# Calculated maximum atomic spin moments of crystals that contain hafnium

Using r2SCAN as implemented in VASP, the maximum atomic spin moments of 14 crystals that contain hafnium were calculated. The results are shown below. The calculations start from structures that had been relaxed beforehand with PBE. The mean atomic mass is not a result of the calculations but follows directly from the formula.

| crystal | mean atomic mass (u) | max. spin moment of an atom (μB) |
|---|---|---|
| HfTiV2O8 (P2) | 38.0 | 1.10 |
| ZrHfTiNbO8 (P2) | 44.9 | 0.55 |
| ZrHfTi2Cr2N6 (C2) | 46.1 | 2.81 |
| HfVO4 (Cmmm) | 48.9 | 1.03 |
| HfVO4 (Pmc2_1) | 48.9 | 1.07 |
| HfVO4 (P2_1) | 48.9 | 1.01 |
| HfVO4 (Pc) | 48.9 | 1.02 |
| Hf2TiNbO8 (I-4m2) | 52.1 | 0.56 |
| ZrHfCr2N4 (P2/m) | 53.7 | 2.44 |
| Zr2HfVN4 (Pmm2) | 58.5 | 2.08 |
| Hf2TiTaO8 (P-4m2) | 59.5 | 0.59 |
| HfTiTa2O8 (Cmmm) | 59.7 | 0.84 |
| Hf4V2C3N3 (Pm) | 74.5 | 1.41 |
| HfFe2 (P6_3/mmc) | 96.7 | 2.42 |

ZrHfTi2Cr2N6 shows the largest maximum atomic spin moment in the table (2.81 μB), while the smallest belongs to ZrHfTiNbO8 (0.55 μB). For the crystals listed, the mean atomic mass and the maximum atomic spin moment appear to be unrelated in any clear way. For the 9 crystals in the table that contain oxygen, the mean maximum atomic spin moment comes to 0.86 μB. The remaining crystals have a mean of 2.23 μB.